# Band gap, volume per atom and elastic constant C12 of crystals of three elements

Using CP2K 2026.2 with LDA, we computed the band gap, volume per atom and elastic constant C12 of 11 crystals of three elements. The results are listed in the table. It was expected that the LDA band gaps would be smaller than measured values, as is usually the case.

| crystal | structure | band gap (eV) | volume per atom (Å³) | C12 (GPa) |
|---|---|---|---|---|
| YScN2 | P4/mmm | 0.00 | 12.515 | 103.25 |
| GaSbTe3 | R3m | 0.00 | 28.387 | 38.79 |
| NaAlTe2 | I4/mcm | 1.17 | 27.491 | 32.10 |
| ZnPbSe2 | P3m1 | 0.30 | 28.011 | 31.18 |
| GaIn3Sb4 | P-43m | 0.00 | 32.227 | 37.46 |
| Zn2GeTe3 | P3m1 | 0.60 | 30.017 | 63.21 |
| Ga4P3N | P-43m | 0.00 | 17.308 | 76.56 |
| In4SbP3 | P-43m | 0.00 | 26.971 | 49.46 |
| NaInTe2 | I4/mcm | 0.44 | 29.490 | 31.76 |
| Cd2SeS | R-3m | 0.00 | 20.688 | 56.37 |
| NiSnSb | half-Heusler | 0.00 | 20.046 | 66.87 |

YScN2 had the highest elastic constant C12 of all the crystals, 103.25 GPa, whereas the elastic constant C12 of ZnPbSe2 was the lowest, 31.18 GPa. I found that a larger volume per atom usually went together with a lower elastic constant C12. An exception to this was Zn2GeTe3: its volume per atom (30.017 Å³) was larger than that of NaAlTe2 (27.491 Å³), but its elastic constant C12 (63.21 GPa) was higher than that of NaAlTe2 (32.10 GPa). For Zn2GeTe3 and NaInTe2, the volume per atom was nearly equal, 30.017 Å³ against 29.490 Å³, yet the elastic constant C12 differed clearly, 63.21 GPa against 31.76 GPa.